# Table of crystals of three elements with Grüneisen parameter and band gap

What follows is a table of 11 crystals of three elements. The Grüneisen parameter and band gap in it were calculated at the PBEsol level with Quantum ESPRESSO 7.5.

```json
[
  {"crystal": "Ba2RuH6", "structure": "Fm-3m", "Grüneisen parameter at 300 K": 1.35, "band gap (eV)": 1.8},
  {"crystal": "Y2ZnHg", "structure": "Heusler", "Grüneisen parameter at 300 K": 1.44, "band gap (eV)": 0.0},
  {"crystal": "NaMgSb", "structure": "P4/nmm", "Grüneisen parameter at 300 K": 1.40, "band gap (eV)": 1.0},
  {"crystal": "GaBP2", "structure": "P-4m2", "Grüneisen parameter at 300 K": 0.72, "band gap (eV)": 0.2},
  {"crystal": "Li2GaRh", "structure": "F-43m", "Grüneisen parameter at 300 K": 1.41, "band gap (eV)": 0.0},
  {"crystal": "AlGa2As3", "structure": "I-4m2", "Grüneisen parameter at 300 K": 0.68, "band gap (eV)": 0.8},
  {"crystal": "La4P3Te", "structure": "Pm-3m", "Grüneisen parameter at 300 K": 1.61, "band gap (eV)": 0.0},
  {"crystal": "AlInP2", "structure": "R3m", "Grüneisen parameter at 300 K": 0.58, "band gap (eV)": 1.3},
  {"crystal": "LaRu3B2", "structure": "P6/mmm", "Grüneisen parameter at 300 K": 2.11, "band gap (eV)": 0.0},
  {"crystal": "HfGaNi2", "structure": "Heusler", "Grüneisen parameter at 300 K": 2.15, "band gap (eV)": 0.0},
  {"crystal": "ScIn3N4", "structure": "Pm-3m", "Grüneisen parameter at 300 K": 2.10, "band gap (eV)": 0.2}
]
```

- Of all the entries, AlInP2 has the smallest Grüneisen parameter (0.58), while HfGaNi2 has the largest (2.15).
- There is a general tendency for the Grüneisen parameter to be smaller when the band gap is larger, but it is a tendency, not a strict rule.
- Compare ScIn3N4 with Li2GaRh. Although ScIn3N4 has the larger band gap, 0.2 eV against 0.0 eV, its Grüneisen parameter of 2.10 is larger than that of Li2GaRh, 1.41.
- Another exception: Ba2RuH6 has a larger band gap than AlGa2As3 (1.8 eV against 0.8 eV), but its Grüneisen parameter is larger, 1.35 compared with 0.68.
- The mean Grüneisen parameter is 0.97 for the 3 crystals that contain phosphorus and 1.58 for all the others.